Below are the transverse speed of sound, density and elastic constant C11 of 13 crystals of space group R3m, all calculated in UPET at the PET-OMAD-S level.

```
crystal	transverse speed of sound (km/s)	density (g/cm³)	C11 (GPa)
Hg2TeSe	1.244	8.0	66
Mg2ZnCd2Te5	1.619	5.0	60
GaHgSbTe	1.636	6.9	68
ZnHgTeS	1.676	6.7	85
Cd2SnPb2Se5	1.720	7.5	80
In5Sb4As	1.911	5.7	75
MgCdS2	2.189	3.5	86
Zn4CdSe4S	2.189	5.3	99
InAlSb2	2.222	5.0	84
AlBSb2	2.683	5.0	107
CuGePS	2.858	4.5	133
Zn3Be2TeS4	2.991	4.2	125
MgSiGe	3.101	3.5	120
```

- Where the density is higher, the transverse speed of sound tends to be lower.
- Cd2SnPb2Se5 goes against this: its density is higher than that of Mg2ZnCd2Te5 (7.5 g/cm³ against 5.0 g/cm³), yet its transverse speed of sound is higher (1.720 km/s against 1.619 km/s).
- The 3 crystals that contain mercury average 7.2 g/cm³ in density, the others 4.9 g/cm³.